## Net spin moment per atom outside the frozen 4f shells and formation energy for a set of crystals of space group P6/mmm that contain cobalt: calculated values

Calculations with PBE in VASP were carried out for 7 crystals of space group P6/mmm that contain cobalt. The table gives the resulting net spin moment per atom outside the frozen 4f shells and formation energy. The mean atomic mass requires no calculation of the crystal, as it is fixed by the chemical formula.

```
crystal   net moment per atom, without frozen 4f (μB)  formation energy (eV/atom)  mean atomic mass (u)
HoGa2Co3                                         0.18                       −0.37                  80.2
SmGa2Co3                                         0.16                       −0.34                  77.8
NdGa2Co3                                         0.15                       −0.33                  76.7
HoCo4B                                           0.63                       −0.31                  68.6
ErMn3CoC                                         1.18                       −0.08                  67.2
DyMn3CoC                                         1.20                       −0.07                  66.4
TmMg9Co2                                         0.00                        0.09                  42.1
```

The net spin moment per atom outside the frozen 4f shells ranges from 0.00 μB for TmMg9Co2 to 1.20 μB for DyMn3CoC. In this table, the mean atomic mass shows no clear dependence on the net spin moment per atom outside the frozen 4f shells. Among the crystals in the table, 3 contain gallium. Their mean net spin moment per atom outside the frozen 4f shells is 0.16 μB, while that of the rest is 0.75 μB.